# Table of ionisation energy, electron affinity and band gap for films with (11-20) faces

Please find below the ionisation energy, electron affinity and band gap of 8 films with (11-20) faces, which I calculated with AM05 in Quantum ESPRESSO 7.5. The calculations used crystal structures that had previously been relaxed with PBE.

\begin{tabular}{lrrrrr}
\hline
crystal & crystal structure & film & ionisation energy (eV) & electron affinity (eV) & band gap (eV) \\
\hline
BeTe(11-20) & wurtzite & 16.0 Å & 5.16 & 3.01 & 2.2 \\
Si5Ge(11-20) & P3m1 & 7.8 Å, H-capped & 4.62 & 3.45 & 1.2 \\
NaBiTe2(11-20) & R-3m & 6.8 Å & 4.44 & 4.00 & 0.4 \\
GaInSb2(11-20) & R3m & 11.4 Å & 4.49 & 4.04 & 0.4 \\
GaBPN(11-20) & R3m & 9.6 Å & 5.02 & 4.15 & 0.9 \\
CdHg2S3(11-20) & P3m1 & 8.5 Å & 5.68 & 4.73 & 1.0 \\
InN(11-20) & wurtzite & 9.0 Å & 5.31 & 4.92 & 0.4 \\
Li2NbBiO6(11-20) & R-3 & 10.5 Å & 7.07 & 6.27 & 0.8 \\
\hline
\end{tabular}

In the table, Li2NbBiO6(11-20) has the largest electron affinity and BeTe(11-20) the smallest electron affinity, with values of 6.27 eV and 3.01 eV respectively. There is a general tendency for the ionisation energy to be higher where the electron affinity is larger. This does not hold for GaInSb2(11-20) and BeTe(11-20). The electron affinity of GaInSb2(11-20) is larger, at 4.04 eV against 3.01 eV, but its ionisation energy is lower, at 4.49 eV against 5.16 eV.